Crystals with the diamond structure and their computed density and lattice parameter a

The table lists density and lattice parameter a for 10 crystals with the diamond structure. All values were calculated with RPBE in VASP 6.6.1.

| crystal | density (g/cm³) | a (Å) |
|---|---|---|
| Fe | 6.3 | 4.911 |
| Ge | 4.9 | 5.814 |
| W | 12.0 | 5.874 |
| Li | 0.4 | 5.945 |
| Au | 10.7 | 6.260 |
| Zr | 4.7 | 6.378 |
| Ag | 5.5 | 6.384 |
| Se | 4.0 | 6.412 |
| Sn | 5.2 | 6.731 |
| Bi | 6.9 | 7.374 |

No clear pattern links the lattice parameter a to the density in this set. The lattice parameter a ranges from 4.911 Å for Fe to 7.374 Å for Bi. With a lattice parameter a of 5.814 Å, Ge nearly matches W at 5.874 Å. The density is 4.9 g/cm³ for Ge but 12.0 g/cm³ for W.